Table of net spin moment per atom, mean nearest-neighbour distance and formation energy, crystals that contain iron

The table lists the net spin moment per atom, mean nearest-neighbour distance and formation energy of 17 crystals that contain iron. All values were calculated with r2SCAN in VASP.

```
crystal,net moment per atom (μB),mean nearest-neighbour distance (Å),formation energy (eV/atom)
FeHSeO (Pm),0.1,1.620,-0.7246
Sr2FeWO6 (Fm-3m),0.4,2.118,-2.6910
Sc2TiFeO6 (Amm2),0.4,1.875,-3.0703
Fe3SeO6 (R3),0.4,1.881,-1.1946
Fe2CoPt (P-6m2),2.1,2.491,-0.0564
FeNiPt2 (P4/mmm),1.3,2.651,-0.3042
Al8FeRuOs2 (Pm),0.1,2.547,-0.4864
Fe3CoB4 (Pm),0.7,1.954,-0.2302
FePO4 (P3_121),0.8,1.587,-2.1376
FePb2 (I4/mcm),0.9,2.906,0.2667
AlInFe4B4 (Cmmm),0.6,2.021,-0.1374
Fe6NiPt (P-6m2),2.3,2.539,-0.0164
Fe2Ni (CdI2 type),2.1,2.505,0.0238
TiFeBi2O6 (Amm2),0.4,1.927,-1.8911
HfFe3 (R-3m),1.6,2.518,0.0678
Fe3CoNi6Pt2 (Pm),1.3,2.508,-0.1406
ThFeB4 (Cmmm),0.3,2.010,-0.4937
```

Of all entries, FePb2 shows the largest mean nearest-neighbour distance, 2.906 Å. At the other end is FePO4, with 1.587 Å. A higher formation energy usually goes with a larger mean nearest-neighbour distance in this table.

Fe2CoPt goes against this. Its formation energy is higher than that of Al8FeRuOs2 (-0.0564 eV/atom against -0.4864 eV/atom). Yet its mean nearest-neighbour distance is smaller (2.491 Å against 2.547 Å). The formation energy hardly separates Al8FeRuOs2 (-0.4864 eV/atom) from ThFeB4 (-0.4937 eV/atom). The mean nearest-neighbour distance does, at 2.547 Å and 2.010 Å.